We calculated the volume per atom, density and band gap for 9 crystals of space group R3 with WC in SIESTA, and the results are listed below.

| crystal | volume per atom (Å³) | density (g/cm³) | band gap (eV) |
|---|---|---|---|
| Al3GaO6 | 9.0 | 4.58 | 4.54 |
| HfZn2SiO6 | 10.0 | 7.20 | 3.51 |
| ScGa3O6 | 10.3 | 5.63 | 3.11 |
| GaInBi2O6 | 13.4 | 8.64 | 2.90 |
| TiZn2GeO6 | 10.0 | 5.79 | 2.60 |
| MgHgSi2O6 | 9.9 | 6.32 | 2.25 |
| Al3GaS6 | 17.7 | 3.23 | 1.80 |
| HfCd2SnO6 | 13.1 | 7.85 | 1.46 |
| Al3GaSe6 | 20.9 | 4.97 | 0.60 |

Crystals with a larger volume per atom mostly have a smaller band gap. ScGa3O6 and MgHgSi2O6 go against this. With 10.3 Å³, ScGa3O6 has the larger volume per atom (for MgHgSi2O6 it is 9.9 Å³), but the band gap of ScGa3O6, 3.11 eV, is larger than that of MgHgSi2O6, 2.25 eV.